# Tabulated density, elastic constant C13, shear modulus and elastic constant C12 of crystals that contain arsenic

This memo reports the density, elastic constant C13, shear modulus and elastic constant C12 of 12 crystals that contain arsenic. All values were calculated with MACE-MPA-0 using MACE.

| crystal | structure | density (g/cm³) | C13 (GPa) | shear modulus (GPa) | C12 (GPa) |
|---|---|---|---|---|---|
| In2SbAs | P-4m2 | 5.4 | 38.11 | 18.38 | 22.9 |
| InAgAsCl | R3m | 4.8 | 23.90 | 11.08 | 25.9 |
| AlInAs2 | P-4m2 | 4.6 | 54.50 | 26.23 | 27.8 |
| In3As2P | I-4m2 | 5.1 | 48.95 | 23.10 | 30.0 |
| InAs | wurtzite | 5.3 | 29.14 | 22.25 | 43.9 |
| NaLiFe2As2 | P4mm | 5.1 | 49.60 | 34.14 | 45.0 |
| Li2TaAsO6 | R3 | 6.1 | 96.29 | 110.06 | 50.8 |
| Al6GaBiAs6 | R3m | 4.3 | 43.53 | 29.47 | 51.7 |
| CaRu2AsP | I4mm | 6.7 | 50.34 | 50.39 | 68.9 |
| FeAgAs | P4/nmm | 8.6 | 81.72 | 28.72 | 77.5 |
| Nb6As5P | P-62m | 7.8 | 122.39 | 105.83 | 81.0 |
| WAs | I4_1md | 13.4 | 135.22 | 85.74 | 229.7 |

- In general, crystals with a higher elastic constant C13 also have a higher shear modulus, although the relation is not strict.
- One exception is AlInAs2, compared with NaLiFe2As2. Although the elastic constant C13 of AlInAs2 is higher (54.50 GPa against 49.60 GPa), its shear modulus (26.23 GPa) is lower than that of NaLiFe2As2 (34.14 GPa).
- Separating the 5 crystals that contain indium from the rest gives mean shear moduli of 20.21 GPa and 63.48 GPa, respectively.